Calculated volume per atom, Poisson's ratio and Young's modulus for 12 crystals that contain nitrogen are given in the table. The calculations used PET-MAD-S 1.6 as implemented in UPET 0.3.1.

```
crystal,structure,volume per atom (Å³),Poisson's ratio,Young's modulus (GPa)
In2SbN,P-4m2,23.80,0.38,53
Hf3MoN4,Cmmm,11.23,0.32,267
TiPN3,Amm2,12.89,0.31,203
TiWN,P4/nmm,11.96,0.30,263
Zr2SiN4,I-42d,12.58,0.30,219
HfNbCN,P-6m2,13.48,0.27,260
Zr3HfIn4N8,I4mm,12.41,0.24,302
YAl2N3,P-3m1,10.32,0.23,334
Zr5HfCN5,Cm,12.23,0.22,347
YSc2InN4,Pmm2,12.51,0.22,302
Zr5C2N3,R-3m,12.52,0.21,371
Sc2Al3InN6,Amm2,10.11,0.21,380
```

There is a general tendency for the Poisson's ratio to be lower in crystals whose Young's modulus is higher, with some departures. An exception is Hf3MoN4: its Young's modulus (267 GPa) is higher than that of Zr2SiN4 (219 GPa), yet its Poisson's ratio (0.32) is higher than that of Zr2SiN4 (0.30).